Calculated density of states near the Fermi level and minimum optical phonon frequency for crystals that contain nitrogen

This table reports calculated density of states near the Fermi level and minimum optical phonon frequency for 17 crystals that contain nitrogen. The calculations used r2SCAN in the unnamed code.

```
crystal    structure  DOS within 0.2 eV of the Fermi level (states/eV per atom)  min. optical phonon at Γ (cm⁻¹)
TaVN2           Pmm2                                                      0.070                            242.8
Hg3BN3        P4/mmm                                                      0.175                             29.5
HfNb2VN4       P-6m2                                                      0.235                            105.8
ScZrN2          R-3m                                                      0.241                            199.1
TiNbCN        I4_1md                                                      0.330                            193.3
TiNb2N3        P-6m2                                                      0.378                            162.0
Zr4Al2CN       P-3m1                                                      0.381                             74.0
ZrSiN2        P4/mmm                                                      0.400                           -417.1
TaNbN           P3m1                                                      0.406                            116.8
Ti2N        I4_1/amd                                                      0.413                            217.2
AlW2N       P6_3/mmc                                                      0.423                             13.0
ZrNb2RuN4      P-6m2                                                      0.460                           -293.2
VMoN2          P-3m1                                                      0.476                            223.1
MoN          WC type                                                      0.531                            497.7
TiMoN2        P4/mmm                                                      0.564                           -238.9
CsSeN           Amm2                                                      0.881                             65.9
CsNO            Amm2                                                      1.386                            104.8
```

The minimum optical phonon frequency ranges from -417.1 cm⁻¹ for ZrSiN2 to 497.7 cm⁻¹ for MoN. The table reveals no consistent connection between density of states near the Fermi level and minimum optical phonon frequency. The phonon frequencies in the table follow the usual convention: an imaginary frequency is reported as a negative number. A structure with such a frequency is not stable in this form.